This table gathers calculated values of the transverse speed of sound, volume per atom, longitudinal speed of sound and minimum optical phonon frequency for 12 crystals of space group C2. All of them come from MACE-MPA-0 calculations run in MACE.

| crystal | transverse speed of sound (km/s) | volume per atom (Å³) | longitudinal speed of sound (km/s) | min. optical phonon at Γ (cm⁻¹) |
|---|---|---|---|---|
| Cu2GePbSe2S2 | 1.3 | 22.8 | 3.162 | 33.32 |
| WSi3O8 | 2.1 | 17.4 | 3.232 | 23.78 |
| GaWP | 2.5 | 14.3 | 4.853 | 74.95 |
| Hf3Si3N8 | 2.8 | 11.8 | 5.729 | 79.65 |
| Si2TeO3 | 2.8 | 19.0 | 4.503 | 56.97 |
| Al8Sb4As3P | 2.8 | 25.8 | 5.194 | 61.72 |
| ZrTiGe4O12 | 3.2 | 14.1 | 5.741 | 63.36 |
| Li4VSbO6 | 3.4 | 9.7 | 6.077 | 127.70 |
| LuInSi2O7 | 3.4 | 12.6 | 6.523 | 99.04 |
| Zr3Hf2VN6 | 3.7 | 11.6 | 6.665 | 53.53 |
| TaNb3P4 | 3.9 | 15.5 | 6.811 | 102.84 |
| Si2CO6 | 4.9 | 10.7 | 8.000 | 132.59 |

As a broad tendency, the crystals with a larger volume per atom are the ones with a lower longitudinal speed of sound, though not in every case. Not every pair fits the tendency. The volume per atom of TaNb3P4 (15.5 Å³) is larger than that of Hf3Si3N8 (11.8 Å³), but the longitudinal speed of sound of TaNb3P4, 6.811 km/s, is higher than the 5.729 km/s found for Hf3Si3N8. Of the crystals in the table, Al8Sb4As3P has the largest volume per atom, at 25.8 Å³, and Li4VSbO6 the smallest volume per atom, at 9.7 Å³.